**Calculated minimum direct gap and effective electron mass for crystals that contain tin**

This table covers 15 crystals that contain tin. Its columns hold the minimum direct gap and effective electron mass, which we obtain from PBE+D3(BJ) calculations in CP2K. PBEsol supplies the relaxed structures on which these calculations rest. Unlike the other columns, the mean atomic mass is not a calculated result but follows from the formula.

```
crystal     structure  mean atomic mass (u)  minimum direct gap (eV)  electron mass (mₑ)
Mg4SiSnO8         I-4                  26.6                     2.91                 0.4
CaLiSnHO4        P2_1                  28.8                     2.92                 0.5
SiGe2SnO8        C2/m                  35.0                     1.72                 0.2
SnSiO4             P2                  35.1                     2.20                 0.5
SnSiO4             C2                  35.1                     3.18                 0.6
Si2Ge3SnN8         Pm                  36.1                     2.36                 0.3
Li2Sn2O5         Ccc2                  36.8                     2.12                 0.4
Zn2SiSnO6          R3                  37.4                     2.46                 0.3
Zn4SiSnO8         I-4                  38.3                     1.93                 0.3
SiGeSn2O8        P2/m                  38.8                     1.46                 0.2
SiGeSnN4           Cm                  39.4                     1.26                 0.3
SnO2         P6_3/mmc                  50.2                     1.60                 0.3
KLaSn2O6       P4/mmm                  51.1                     1.87                 0.2
Sn3N4            P31c                  58.9                     0.52                 0.1
ZnCdSn2O4        Pmm2                  59.9                     1.25                 0.4
```

The minimum direct gap is largest for SnSiO4 (C2) and smallest for Sn3N4: 3.18 eV against 0.52 eV. The minimum direct gap and the mean atomic mass mostly move in opposite directions in this table. Compare Zn2SiSnO6 and SiGe2SnO8. The minimum direct gap of Zn2SiSnO6 is larger, 2.46 eV against 1.72 eV, but its mean atomic mass is higher: 37.4 u against 35.0 u. Likewise, KLaSn2O6 has a larger minimum direct gap than SiGeSn2O8 (1.87 eV against 1.46 eV), and still its mean atomic mass of 51.1 u is higher than the 38.8 u we compute for SiGeSn2O8. Splitting the table, we find a mean minimum direct gap of 2.14 eV among the 12 crystals that contain oxygen and 1.38 eV among the remaining ones.